Computed values of minimum optical phonon frequency, shear modulus and Debye temperature for crystals that contain iron

For 7 crystals that contain iron, the minimum optical phonon frequency, shear modulus and Debye temperature were computed at the MACE-MPA-0 level with MACE 0.3.16. The results are collected in the table.

```
crystal,structure,min. optical phonon at Γ (cm⁻¹),shear modulus (GPa),elastic Debye temperature (K)
Fe3Co2Pt,P-3m1,119,64.78,357
FeCo2Pt,P4/mmm,118,94.22,398
ZnCdFeNi,Pmm2,81,33.97,277
Fe5NiRh4,P4/m,72,51.04,331
ScFePd,Imma,40,39.78,312
SmFeNiSn2,I-4m2,33,12.51,153
ZnFe6Ge,P2/m,-33,46.44,351
```

Where the Debye temperature is higher, the shear modulus is, as a rule, higher too. Against this trend, the shear modulus of ZnFe6Ge (46.44 GPa) is lower than that of Fe5NiRh4 (51.04 GPa), even though the Debye temperature of ZnFe6Ge (351 K) is higher than that of Fe5NiRh4 (331 K). The 3 crystals that contain nickel have a mean Debye temperature of 254 K, the others one of 354 K. A negative entry in the phonon table stands for an imaginary frequency. The presence of an imaginary frequency shows that the structure is not stable in this form.